For each of 8 crystals of space group R3m that contain sulfur, the table gives formation energy and band gap. These are PBEsol results obtained with VASP.

```
crystal     formation energy (eV/atom)  band gap (eV)
MgHg3Se2S2                       −0.46          0.000
MgHgS2                           −0.79          0.701
Be2SeSO2                         −0.68          0.000
Zn3HgPbS5                        −0.53          0.580
BePb3SeS3                        −0.39          0.414
Cd3GeS4                          −0.48          0.000
LiInS2                           −0.89          1.662
Sb2CS                             0.67          0.000
```

Crystals with a larger band gap mostly have a lower formation energy. BePb3SeS3 and Be2SeSO2 depart from this. The band gap of BePb3SeS3 is larger (0.414 eV against 0.000 eV), but its formation energy is higher (−0.39 eV/atom against −0.68 eV/atom).